Table of refractive index and effective hole mass for crystals of two elements

For 19 crystals of two elements I give here the refractive index and effective hole mass. The values come from my own calculations with r2SCAN, run in the unnamed plane-wave code.

| crystal | structure | long-wavelength refractive index | hole mass (mₑ) |
|---|---|---|---|
| ZnSe | R3m | 2.51 | 0.337 |
| CdS | wurtzite | 2.32 | 0.407 |
| CdS | zinc blende | 2.34 | 0.351 |
| ZnS | zinc blende | 2.33 | 0.398 |
| SnO2 | I4_1/amd | 1.94 | 3.293 |
| CdS | P6_3mc | 2.34 | 0.376 |
| ZrO2 | Pca2_1 | 2.25 | 1.933 |
| Y2O3 | P-3m1 | 2.03 | 0.948 |
| MgTe | rock salt | 2.74 | 0.336 |
| RbI | rock salt | 1.63 | 1.217 |
| HfO2 | fluorite | 2.22 | 0.716 |
| RbH | rock salt | 1.62 | 0.992 |
| SiC | P6_3mc | 2.57 | 0.599 |
| Li2S | antifluorite | 1.91 | 0.747 |
| BSb | zinc blende | 3.29 | 0.194 |
| SiO2 | rutile | 1.80 | 1.246 |
| Li2O | antifluorite | 1.65 | 1.392 |
| SnO2 | P4_2/nmc | 2.18 | 1.079 |
| SiC | P3m1 | 2.57 | 0.604 |

Where one crystal has a higher refractive index than another, its effective hole mass is usually smaller. The effective hole mass of SnO2 (I4_1/amd) is larger than that of RbH (3.293 mₑ against 0.992 mₑ), even though SnO2 (I4_1/amd) has the higher refractive index (1.94 against 1.62). Compare SnO2 (I4_1/amd) and Li2S: similar refractive index, 1.94 and 1.91, but distinctly different effective hole mass, 3.293 mₑ and 0.747 mₑ.